Crystals of space group P-3m1 and their mean nearest-neighbour distance and density

I ran optB88-vdW calculations in CP2K for 10 crystals of space group P-3m1. The table gives their mean nearest-neighbour distance and density. Mean atomic mass needs no calculation here. The formula alone gives it.

| crystal | mean atomic mass (u) | mean nearest-neighbour distance (Å) | density (g/cm³) |
|---|---|---|---|
| TaMoS4 | 67.5 | 2.4510 | 5.924 |
| SrCu2Sb2 | 91.6 | 2.7855 | 5.917 |
| TiTaNbC3 | 59.6 | 2.2039 | 9.104 |
| SrSn2Sb2 | 113.7 | 3.1429 | 5.281 |
| SbS | 76.9 | 2.7976 | 4.814 |
| SbSe | 100.4 | 2.9068 | 5.680 |
| SrCd2As2 | 92.5 | 2.8609 | 5.756 |
| TaNbS4 | 67.0 | 2.4841 | 5.645 |
| SrZn2Sb2 | 92.4 | 2.8790 | 5.421 |
| Ta4MoS8 | 82.8 | 2.4841 | 7.547 |

TiTaNbC3 comes out with the highest density, 9.104 g/cm³. At the other end is SbS, with 4.814 g/cm³. Density and mean nearest-neighbour distance mostly move in opposite directions. Where the density is higher, the mean nearest-neighbour distance is usually smaller. Compare SbSe with SbS. SbSe has the higher density of the two, 5.680 g/cm³ against 4.814 g/cm³. Its mean nearest-neighbour distance is still larger, 2.9068 Å against 2.7976 Å. 4 crystals in the table contain tantalum. Their mean density is 7.055 g/cm³, against 5.478 g/cm³ for the others.